Calculations with LDA, run in GPAW with local orbitals, provide the effective hole mass and band gap of the 15 crystals that contain selenium in the table below. We use crystal structures that r2SCAN+D3(BJ) relaxed beforehand. Unlike the other columns, the mean atomic mass comes from the formula alone, not from the calculations.

| crystal | structure | hole mass (mₑ) | band gap (eV) | mean atomic mass (u) |
|---|---|---|---|---|
| Ga4TeSe3 | P2/m | 0.2 | 0.52 | 80.43 |
| Sc3SbTe4Se2 | Pm | 0.6 | 0.52 | 92.50 |
| Ge3SnSe4S4 | P1 | 0.5 | 1.34 | 65.06 |
| Sn2SeS3 | Cm | 0.6 | 0.96 | 68.76 |
| Sc6Te7Se2 | C2/m | 0.2 | 0.61 | 88.06 |
| Al2SeS | Cm | 0.5 | 1.36 | 41.25 |
| WMoSe2S2 | Pm | 0.8 | 0.84 | 83.64 |
| SnSeS | Pc | 0.5 | 1.26 | 76.58 |
| GeSeS | Pc | 0.5 | 1.40 | 61.22 |
| GaIn3Se3S | Cm | 0.2 | 0.37 | 85.39 |
| Mo2SeS3 | Pm | 0.8 | 0.81 | 61.18 |
| Bi6Te7Se2 | C2/m | 0.2 | 0.42 | 153.67 |
| GeSn3Se4S4 | P1 | 0.6 | 1.35 | 72.74 |
| Bi2As4Te8Se | Cm | 0.2 | 0.35 | 121.16 |
| Ga3SbTe4Se2 | Pm | 0.4 | 0.35 | 99.93 |

In most cases, a crystal with a higher mean atomic mass shows a smaller band gap. Compare GeSn3Se4S4 with Mo2SeS3: the mean atomic mass is 72.74 u for GeSn3Se4S4 and 61.18 u for Mo2SeS3, while the band gap is 1.35 eV and 0.81 eV. So the crystal with the higher mean atomic mass here has the larger band gap. Although the mean atomic mass of GeSeS (61.22 u) almost equals that of Mo2SeS3 (61.18 u), their band gaps differ clearly: 1.40 eV against 0.81 eV. Splitting the table, we find a mean band gap of 1.36 eV for the 3 crystals that contain germanium and of 0.70 eV for all others.